We calculated the formation energy and lattice parameter a for 15 crystals of space group Pmm2 that contain nitrogen, using PBE+D3(BJ) in GPAW, and collected the results in the table that follows. We didn't calculate the mean atomic mass. You can read it off the chemical formula.

```json
[
  {"crystal": "AlB3N4", "formation energy (eV/atom)": -0.808, "a (Å)": 2.641, "mean atomic mass (u)": 14.43},
  {"crystal": "B2PN", "formation energy (eV/atom)": -0.227, "a (Å)": 2.826, "mean atomic mass (u)": 16.65},
  {"crystal": "ScB3N4", "formation energy (eV/atom)": -0.495, "a (Å)": 2.633, "mean atomic mass (u)": 16.68},
  {"crystal": "InB3N4", "formation energy (eV/atom)": -0.088, "a (Å)": 2.652, "mean atomic mass (u)": 25.41},
  {"crystal": "B3SbN4", "formation energy (eV/atom)": -0.007, "a (Å)": 2.663, "mean atomic mass (u)": 26.28},
  {"crystal": "B4As2PN", "formation energy (eV/atom)": 0.325, "a (Å)": 3.127, "mean atomic mass (u)": 29.76},
  {"crystal": "InB3AsN3", "formation energy (eV/atom)": -0.133, "a (Å)": 2.612, "mean atomic mass (u)": 33.02},
  {"crystal": "Al4As2PN", "formation energy (eV/atom)": 0.092, "a (Å)": 3.723, "mean atomic mass (u)": 37.84},
  {"crystal": "ZrTiN2Cl2", "formation energy (eV/atom)": -1.723, "a (Å)": 3.392, "mean atomic mass (u)": 39.67},
  {"crystal": "Ti2BrN2Cl", "formation energy (eV/atom)": -1.552, "a (Å)": 3.300, "mean atomic mass (u)": 39.85},
  {"crystal": "TiSnN2Cl2", "formation energy (eV/atom)": -0.864, "a (Å)": 3.412, "mean atomic mass (u)": 44.25},
  {"crystal": "HfTiN2Cl2", "formation energy (eV/atom)": -1.726, "a (Å)": 3.376, "mean atomic mass (u)": 54.21},
  {"crystal": "Zr2BrN2Cl", "formation energy (eV/atom)": -1.845, "a (Å)": 3.558, "mean atomic mass (u)": 54.30},
  {"crystal": "ZrTiBr2N2", "formation energy (eV/atom)": -1.616, "a (Å)": 3.477, "mean atomic mass (u)": 54.49},
  {"crystal": "ZrTiI2N2", "formation energy (eV/atom)": -1.450, "a (Å)": 3.625, "mean atomic mass (u)": 70.15}
]
```

- If you run down the column, Al4As2PN has the largest lattice parameter a at 3.723 Å, and InB3AsN3 has the smallest at 2.612 Å.
- Looking across the table, a higher mean atomic mass tends to come with a larger lattice parameter a.
- An exception is InB3AsN3: its mean atomic mass is higher than that of B2PN (33.02 u against 16.65 u), yet its lattice parameter a is smaller (2.612 Å against 2.826 Å).
- Another exception shows up when you put HfTiN2Cl2 next to Al4As2PN. The mean atomic mass of HfTiN2Cl2 is higher, 54.21 u to 37.84 u, while its lattice parameter a is smaller, 3.376 Å to 3.723 Å.
- If you split the table, the 7 crystals that contain boron come to a mean lattice parameter a of 2.736 Å, and the rest to 3.483 Å.